# The density and volume per atom of crystals of space group Pn-3m from calculation

The table lists the density and volume per atom of 6 crystals of space group Pn-3m, calculated with HSE06 in VASP.

```
crystal,density (g/cm³),volume per atom (Å³)
Na2Se,1.7,40.8
Cu2S,4.3,20.4
Cu2Se,4.7,24.1
Cu2O,6.0,13.2
Au2Se,9.1,28.7
Au2S,9.5,24.9
```

The extremes of the volume per atom were 40.8 Å³ for Na2Se and 13.2 Å³ for Cu2O. We found no systematic connection between the density and the volume per atom here. In all comparisons, density was taken as the mean atomic mass divided by the volume per atom. Multiplying this ratio, in u per Å³, by 1.6605 gave values in g/cm³.